## Calculated volume per atom and minimum direct gap of crystals of space group Imma

The following table contains the volume per atom and minimum direct gap of 17 crystals of space group Imma. These values were obtained by calculation with r2SCAN, run in VASP. Unlike the other columns, the mean atomic mass was taken from the formula rather than calculated.

| crystal | mean atomic mass (u) | volume per atom (Å³) | minimum direct gap (eV) |
|---|---|---|---|
| ScAlO3 | 24.0 | 9.49 | 4.00 |
| Mg2SnO4 | 33.0 | 11.52 | 3.44 |
| MgAlInO4 | 32.9 | 11.13 | 3.38 |
| HfPbO3 | 86.7 | 13.80 | 2.76 |
| CaTiO3 | 27.2 | 11.26 | 2.71 |
| LaHfNO2 | 72.7 | 13.78 | 2.70 |
| SrSnO3 | 50.9 | 13.34 | 2.54 |
| Si2GeN4 | 26.4 | 8.80 | 2.46 |
| SrTiO3 | 36.7 | 11.98 | 2.30 |
| LaZrNO2 | 55.2 | 14.14 | 2.29 |
| ZnSnO2 | 54.0 | 17.26 | 2.18 |
| PbTiO3 | 60.6 | 12.23 | 1.91 |
| TiSnO3 | 42.9 | 12.07 | 0.83 |
| LiBiTeO6 | 48.8 | 15.41 | 0.81 |
| VCuO4 | 29.7 | 10.80 | 0.80 |
| ZrSnS4 | 56.4 | 23.92 | 0.72 |
| Ca3SiSe | 45.5 | 31.08 | 0.71 |

The mean atomic mass and the volume per atom generally rose together: a higher mean atomic mass mostly went with a larger volume per atom. Compared with Ca3SiSe, LaHfNO2 had a higher mean atomic mass, 72.7 u against 45.5 u, and yet a smaller volume per atom, 13.78 Å³ against 31.08 Å³, contrary to the tendency.

The tendency was likewise broken by PbTiO3 relative to LiBiTeO6. With 60.6 u, the mean atomic mass of PbTiO3 was higher than the 48.8 u of LiBiTeO6, whereas the volume per atom of PbTiO3 was smaller, at 12.23 Å³ compared with 15.41 Å³. No crystal in the table exceeded Ca3SiSe in volume per atom (31.08 Å³), and none fell below Si2GeN4 (8.80 Å³). Splitting the table gave a mean volume per atom of 12.73 Å³ for the 14 crystals that contain oxygen and of 21.27 Å³ for the others.